Crystals that contain silicon: computed density and volume per atom

We calculated the density and volume per atom of 7 crystals that contain silicon. The method was PBEsol, and the program was GPAW 26.7.0. The results are in the table. No calculation was needed for the mean atomic mass. The formula fixed it.

```
crystal        structure  density (g/cm³)  volume per atom (Å³)  mean atomic mass (u)
Si8Ge7C             Amm2             3.93                  19.7                    47
ZrPtSi          P4_2/mmc             9.12                  19.1                   105
ZrHfTi2Si6Ge2         C2             6.11                  15.4                    57
NiRuSi2             P2_1             7.46                  12.0                    54
PdPtSi2           Pmn2_1            10.05                  14.8                    89
SiGe2Sn             P31m             4.87                  24.9                    73
CaGa2Si2            P4mm             3.33                  23.5                    47
```

- We saw a tendency in the table. Where the mean atomic mass was higher, the density was mostly higher too.
- An exception appeared with SiGe2Sn. Its mean atomic mass of 73 u exceeded the 54 u of NiRuSi2. Its density of 4.87 g/cm³ was nonetheless lower than that of NiRuSi2, which was 7.46 g/cm³.
- SiGe2Sn had heavier atoms than NiRuSi2 but a lower density. The reason was space. The volume per atom was 24.9 Å³ for SiGe2Sn and 12.0 Å³ for NiRuSi2. Dividing mass by this volume put SiGe2Sn behind.